# Table of mean nearest-neighbour distance and minimum direct gap for crystals that contain indium

Listed are 12 crystals that contain indium with their mean nearest-neighbour distance and minimum direct gap, as calculated in ABINIT with PBEsol.

```
crystal     structure  mean nearest-neighbour distance (Å)  minimum direct gap (eV)
SrInAs           P3m1                                 2.87                     0.81
In2CdTe4          I-4                                 2.81                     0.77
AlIn2Sb3        I-4m2                                 2.75                     0.17
AlIn3P4           R3m                                 2.47                     0.98
Al2InSbP2        Imm2                                 2.45                     0.25
GaInP2            R3m                                 2.40                     0.64
Cs2InAgF6       Fm-3m                                 2.34                     1.92
Lu2GaInO6       P-3m1                                 2.13                     1.14
InF3             R-3c                                 2.08                     4.21
Zn2GaIn3O8       R-3m                                 2.04                     1.46
Ga3InO6            R3                                 1.95                     2.23
ScAl2InO6        Imm2                                 1.92                     2.43
```

Of the crystals listed, SrInAs had the largest mean nearest-neighbour distance, 2.87 Å, and ScAl2InO6 the smallest mean nearest-neighbour distance, 1.92 Å. In most pairs of crystals, the one with the larger mean nearest-neighbour distance had the smaller minimum direct gap. SrInAs and Al2InSbP2 did not fit the tendency. SrInAs had the larger mean nearest-neighbour distance, 2.87 Å against 2.45 Å, and still the larger minimum direct gap, 0.81 eV against 0.25 eV.